Below are the density of states near the Fermi level and volume per atom of 9 crystals that contain oxygen. They were calculated with VASP, using r2SCAN.

| crystal | structure | DOS within 0.2 eV of the Fermi level (states/eV per atom) | volume per atom (Å³) |
|---|---|---|---|
| VFeO3 | R3c | 0.886 | 10.0 |
| Ti3SbO2 | P-3m1 | 0.794 | 12.9 |
| ZnCu2O3 | P-3m1 | 0.702 | 9.4 |
| SrLaFe2O5 | P4/mmm | 0.239 | 13.0 |
| BaTaO3 | cubic perovskite | 0.235 | 13.7 |
| K2NbBiO6 | Pmm2 | 0.192 | 13.8 |
| P2O3 | P4_2/mcm | 0.168 | 10.8 |
| Li2SnPbO4 | P-6m2 | 0.138 | 14.4 |
| Ca2CuCl2O2 | I4/mmm | 0.118 | 16.1 |

- A higher density of states near the Fermi level generally went together with a smaller volume per atom.
- SrLaFe2O5 and P2O3 did not follow this tendency. SrLaFe2O5 had the higher density of states near the Fermi level of the two (0.239 states/eV per atom against 0.168 states/eV per atom), but its volume per atom of 13.0 Å³ was larger than the 10.8 Å³ of P2O3.
- The calculated density of states near the Fermi level was highest for VFeO3 (0.886 states/eV per atom) and lowest for Ca2CuCl2O2 (0.118 states/eV per atom).